### Mean nearest-neighbour distance and band gap of crystals that contain tellurium

For 8 crystals that contain tellurium, mean nearest-neighbour distance and band gap were computed at the PBE level with GPAW 26.7.0, as listed below.

\begin{tabular}{lrrr}
\hline
crystal & structure & mean nearest-neighbour distance (Å) & band gap (eV) \\
\hline
HgTe & P3\_221 & 2.752 & 0.47 \\
Ga2GeTe4 & I-4m2 & 2.825 & 0.00 \\
K2TiHgTe4 & I-42m & 2.906 & 1.13 \\
Zn5BeTeS5 & P3m1 & 2.321 & 1.07 \\
SrLi3AlTe4 & P-43m & 2.789 & 1.44 \\
TiWTe8 & P422 & 2.844 & 0.00 \\
AgTeSe2 & I4/mmm & 2.828 & 0.00 \\
ZnSnTeSe & R3m & 2.679 & 0.38 \\
\hline
\end{tabular}

Band gap and mean nearest-neighbour distance look unrelated across these entries.